### The maximum shift of a host atom and outward shift of the neighbours of point defects in crystals that contain tungsten

For 18 point defects in crystals that contain tungsten, we calculated the maximum shift of a host atom and outward shift of the neighbours with MACE-MPA-0+D3(BJ), using MACE. The results are collected in the table that follows.

```
crystal	crystal structure	defect	max. shift of a host atom (Å)	mean outward shift of neighbours (Å)
WMoSeS3	P3m1	S vacancy (site 3 of 6), cell of 35 atoms	0.12	0.114
W3MoSe3S5	P3m1	Se-on-W antisite (site 2 of 3), cell of 36 atoms	0.20	0.091
Ba2MgWO6	Fm-3m	O vacancy, cell of 29 atoms	0.16	0.072
WMoSe2S2	P3m1	S vacancy (site 4 of 4), cell of 35 atoms	0.07	0.069
WMoTeSe3	P3m1	Se vacancy (site 3 of 3), cell of 23 atoms	0.13	0.062
W2Mo2SeS7	Pm	S-on-Mo antisite (next to 6 S), cell of 24 atoms	0.10	0.026
WMoS4	P-6m2	S vacancy (next to 3 Mo), +2.25% biaxial strain in the (0001) plane, cell of 23 atoms	0.11	0.006
WMoSe4	Pmmn	W-on-Mo antisite, cell of 24 atoms	0.12	-0.003
WMo3Se8	Pmm2	Se vacancy (site 3 of 4), cell of 23 atoms	0.04	-0.005
WMoSe3S	Cm	W-on-Mo antisite (next to 3 S and 3 Se), cell of 24 atoms	0.08	-0.005
WMoTe2S2	P3m1	Mo vacancy (next to 6 S), cell of 35 atoms	0.26	-0.009
WSeS	–	Se vacancy, sheet, cell of 35 atoms	0.18	-0.026
W2MoSe2S4	P3m1	Se vacancy (site 1 of 2), cell of 35 atoms	0.09	-0.051
W2TeSe2S	P3m1	Te-on-Se antisite (site 1 of 2), cell of 24 atoms	0.14	-0.071
WMo3S8	Pmm2	Mo vacancy (site 2 of 3), cell of 23 atoms	0.10	-0.088
W2SeS3	Pmm2	W vacancy (site 4 of 4), cell of 23 atoms	0.16	-0.100
W3MoSe8	Pmm2	W vacancy (site 2 of 3), cell of 23 atoms	0.15	-0.107
WMo3Se4S4	P3m1	Mo vacancy (site 3 of 3), cell of 35 atoms	0.15	-0.136
```

The outward shift of the neighbours ranges from -0.136 Å for the Mo vacancy in WMo3Se4S4 up to 0.114 Å for the S vacancy in WMoSeS3. The outward shift of the neighbours does not appear to follow the maximum shift of a host atom in any clear way for this set of crystals.